Below are calculated values for 11 crystals of space group P4mm. The table gives the density and volume per atom, computed with PBEsol in the unnamed plane-wave code. The mean atomic mass column is not computed. It is fixed by the chemical formula.

```
crystal	mean atomic mass (u)	density (g/cm³)	volume per atom (Å³)
CoW3	152.61	17.6	14.4
HgTe	164.09	10.1	27.1
BiS	120.52	9.2	21.8
SrFe3	63.79	6.6	16.0
SnSe	98.84	6.2	26.3
BaTiO3	46.64	6.1	12.7
CaCdO2	46.12	5.8	13.2
SrZrO3	45.37	5.3	14.2
Ti5Al11	33.51	3.6	15.5
MgO	20.15	3.6	9.4
Sc3Al	40.46	3.2	20.9
```

As a tendency, the mean atomic mass is higher in crystals whose density is higher. MgO and Sc3Al break the tendency. With 3.6 g/cm³, MgO has a higher density than Sc3Al, which has 3.2 g/cm³. Yet the mean atomic mass of MgO, 20.15 u, is lower than that of Sc3Al, 40.46 u. The lower density of Sc3Al comes from the room its atoms take up. Its volume per atom is 20.9 Å³, against 9.4 Å³ for MgO. This outweighs the higher atomic mass of Sc3Al. The density is highest for CoW3 (17.6 g/cm³) and lowest for Sc3Al (3.2 g/cm³).